This table gives calculated values of the band gaps for 18 crystals that contain oxygen, obtained with r2SCAN in GPAW. The structures were not relaxed with the method used here but were obtained earlier with PBE. No calculation is involved in the mean atomic mass, which follows from the composition given by the formula.

\begin{tabular}{lrrr}
\hline
crystal & structure & mean atomic mass (u) & band gap (eV) \\
\hline
WO2 & rutile & 72 & 0.0 \\
WMoO5 & I4mm & 51 & 0.0 \\
ZnCdO2 & P-4m2 & 52 & 0.3 \\
LiMoP2O8 & P2\_1/c & 24 & 0.6 \\
GeSn3O8 & Pmmm & 46 & 1.1 \\
BaTiO3 & P4mm & 47 & 2.2 \\
Li2TaSbO6 & P4/m & 41 & 2.3 \\
Ta2O5 & Cmmm & 63 & 2.6 \\
KNaTaNbO6 & R3 & 43 & 2.7 \\
Ba2TiSnO6 & P4mm & 54 & 2.7 \\
ZrTiO4 & P-4m2 & 34 & 2.8 \\
HfSnO4 & Cmmm & 60 & 2.8 \\
TeO2 & P4\_12\_12 & 53 & 3.2 \\
NbAlSi2O8 & I-4m2 & 25 & 3.5 \\
YMgGaO4 & I4mm & 35 & 3.8 \\
LiTaO3 & R3c & 47 & 4.2 \\
ZrHf2SnO8 & I-42m & 58 & 4.2 \\
Y2HfTiO7 & Cm & 47 & 4.7 \\
\hline
\end{tabular}

In this set of crystals, mean atomic mass and band gap appear to be unrelated.